# Crystals that contain hafnium: shear modulus and minimum optical phonon frequency

For 7 crystals that contain hafnium we compute the shear modulus and minimum optical phonon frequency with PBE, using Quantum ESPRESSO, and collect the results in the table below.

| crystal | structure | shear modulus (GPa) | min. optical phonon at Γ (cm⁻¹) |
|---|---|---|---|
| HfNiSi | half-Heusler | 86.04 | 234.2 |
| HfSiC2 | P-4m2 | 42.61 | 215.0 |
| HfPtGe | half-Heusler | 60.27 | 164.9 |
| Hf2NiRu | Heusler | 50.08 | 120.4 |
| HfNF | Pmn2_1 | 57.19 | 94.2 |
| CsRbHfCl6 | F-43m | 4.64 | 17.6 |
| SrHf2PbO6 | P4/mmm | 91.14 | -87.6 |

The data reveal no systematic link between the minimum optical phonon frequency and the shear modulus.

In the table, a negative frequency denotes an imaginary one, and an imaginary frequency indicates that the structure is not stable in this form.